Calculated elastic constant C12, minimum optical phonon frequency and elastic constant C13 of crystals of space group I4/mmm

Please find below the elastic constant C12, minimum optical phonon frequency and elastic constant C13 of 15 crystals of space group I4/mmm, which I calculated with PBE in CP2K.

```
crystal	C12 (GPa)	min. optical phonon at Γ (cm⁻¹)	C13 (GPa)
Bi4As	14.09	-34.0	17.9
Sr4Sb2O	18.72	67.4	21.6
Ba3Sc2S6	43.27	43.9	24.4
SrIn2Si2	49.24	63.8	34.6
GaPb4	30.55	-78.4	37.4
Al2Cu	79.93	161.2	55.5
SrGa2Pd2	41.88	85.1	63.6
NbGe2	110.07	149.8	67.6
CoNi2Ge6	81.70	79.6	83.0
Al2Fe	86.86	267.1	105.2
Sc3In2N5	66.94	103.2	119.1
CoPd2Si6	71.33	80.1	121.2
NbMo2	141.60	186.1	142.4
CoIr2Si6	126.82	87.7	164.8
TaW2	176.22	159.2	178.9
```

- The highest minimum optical phonon frequency belongs to Al2Fe (267.1 cm⁻¹), and the lowest minimum optical phonon frequency to GaPb4 (-78.4 cm⁻¹).
- Crystals with a higher elastic constant C12 tend, on the whole, to have a higher minimum optical phonon frequency as well.
- For CoIr2Si6 and Al2Cu the tendency is reversed. The elastic constant C12 is 126.82 GPa for CoIr2Si6 and 79.93 GPa for Al2Cu, while the minimum optical phonon frequency is 87.7 cm⁻¹ and 161.2 cm⁻¹, so that the minimum optical phonon frequency of CoIr2Si6 is lower despite its higher elastic constant C12.
- The tendency does not hold for CoNi2Ge6 and Sc3In2N5 either. Of these two, CoNi2Ge6 has the higher elastic constant C12 (81.70 GPa versus 66.94 GPa), and yet its minimum optical phonon frequency of 79.6 cm⁻¹ is lower than that of Sc3In2N5, which is 103.2 cm⁻¹.

The negative numbers among the phonon frequencies are the usual way of reporting imaginary frequencies. Where one appears, the structure cannot be considered stable in this form.